### Fermi velocity, mean nearest-neighbour distance and density for a set of crystals with the fluorite structure

The table lists the Fermi velocity, mean nearest-neighbour distance and density of 13 crystals with the fluorite structure, calculated with SCAN in VASP 6.6.1. The mean atomic mass in the table is determined by the composition alone and is not an output of the calculations.

| crystal | mean atomic mass (u) | mean Fermi velocity (×10⁵ m/s) | mean nearest-neighbour distance (Å) | density (g/cm³) |
|---|---|---|---|---|
| IrSn2 | 143.2 | 8.32 | 2.73 | 11.4 |
| PtSn2 | 144.2 | 9.28 | 2.78 | 10.9 |
| BiO2 | 80.3 | 2.82 | 2.36 | 9.9 |
| CoGe2 | 68.1 | 6.48 | 2.42 | 7.8 |
| CoCu2 | 62.0 | 7.78 | 2.38 | 7.5 |
| SbO2 | 51.3 | 4.06 | 2.26 | 7.1 |
| HfSi2 | 78.2 | 4.40 | 2.69 | 6.5 |
| CdH2 | 38.1 | 4.68 | 2.19 | 5.9 |
| MoSi2 | 50.7 | 4.47 | 2.52 | 5.2 |
| CoSi2 | 38.4 | 7.97 | 2.29 | 5.1 |
| NiSi2 | 38.3 | 6.74 | 2.33 | 4.9 |
| PO2 | 21.0 | 5.21 | 2.04 | 4.0 |
| TiH2 | 16.6 | 2.00 | 1.90 | 3.9 |

The largest mean nearest-neighbour distance in the table is found for PtSn2, with 2.78 Å. The smallest mean nearest-neighbour distance is that of TiH2, with 1.90 Å. In general, the mean nearest-neighbour distance is larger where the mean atomic mass is higher. BiO2 and MoSi2 do not follow this trend. BiO2 has the higher mean atomic mass (80.3 u against 50.7 u), but its mean nearest-neighbour distance is smaller (2.36 Å against 2.52 Å).